Lattice parameter a and density for a set of crystals of space group P3m1

The table lists the lattice parameter a and density of 16 crystals of space group P3m1, calculated with r2SCAN+D4 in the unnamed plane-wave code.

```json
[
  {"crystal": "ZnHgO2", "a (Å)": 3.3190, "density (g/cm³)": 8.77},
  {"crystal": "GaIn2N3", "a (Å)": 3.4047, "density (g/cm³)": 6.72},
  {"crystal": "GaAgO2", "a (Å)": 3.1204, "density (g/cm³)": 6.62},
  {"crystal": "In6AsPN4", "a (Å)": 3.7384, "density (g/cm³)": 6.29},
  {"crystal": "GaCuO2", "a (Å)": 3.1513, "density (g/cm³)": 5.84},
  {"crystal": "SrZnCdAs2", "a (Å)": 4.3419, "density (g/cm³)": 5.75},
  {"crystal": "ZnCdTe2", "a (Å)": 4.4391, "density (g/cm³)": 5.71},
  {"crystal": "GaIn2Sb3", "a (Å)": 4.5182, "density (g/cm³)": 5.62},
  {"crystal": "BeCd5Te4Se2", "a (Å)": 4.3963, "density (g/cm³)": 5.61},
  {"crystal": "Ga3InTe4", "a (Å)": 4.1341, "density (g/cm³)": 5.43},
  {"crystal": "In4Se3S", "a (Å)": 3.9904, "density (g/cm³)": 5.21},
  {"crystal": "GaAlN2", "a (Å)": 3.1353, "density (g/cm³)": 4.79},
  {"crystal": "Ga4Se3S", "a (Å)": 3.7136, "density (g/cm³)": 4.77},
  {"crystal": "GaAlAs2", "a (Å)": 3.9855, "density (g/cm³)": 4.53},
  {"crystal": "Al6AsPN4", "a (Å)": 3.3439, "density (g/cm³)": 3.34},
  {"crystal": "Al4Se3S", "a (Å)": 3.7002, "density (g/cm³)": 3.22}
]
```

In this table, the lattice parameter a and the density show no clear relation.